Calculated volume per atom, elastic constant C44 and lattice parameter c for crystals of space group P312 that contain nitrogen

We used UPET with PET-OMAD-S to calculate the volume per atom, elastic constant C44 and lattice parameter c of 6 crystals of space group P312 that contain nitrogen. The table shows what came out.

| crystal | volume per atom (Å³) | C44 (GPa) | c (Å) |
|---|---|---|---|
| V6SbN2 | 13.0 | 82.23 | 4.472 |
| V6AsN2 | 12.0 | 119.73 | 4.497 |
| V6BiN2 | 13.4 | 61.32 | 4.518 |
| V6PN2 | 11.5 | 130.50 | 4.534 |
| Ta6CN2 | 13.2 | 154.47 | 4.906 |
| ZrHfMo4N6 | 10.4 | 228.20 | 5.744 |

In general, the lattice parameter c and the elastic constant C44 go up together, although not in every case. One case that goes against this is V6BiN2 compared with V6SbN2. With a lattice parameter c of 4.518 Å against 4.472 Å, V6BiN2 has the larger lattice parameter c, but its elastic constant C44 of 61.32 GPa is lower than the 82.23 GPa of V6SbN2. The largest lattice parameter c we found belongs to ZrHfMo4N6, at 5.744 Å. The smallest belongs to V6SbN2, at 4.472 Å.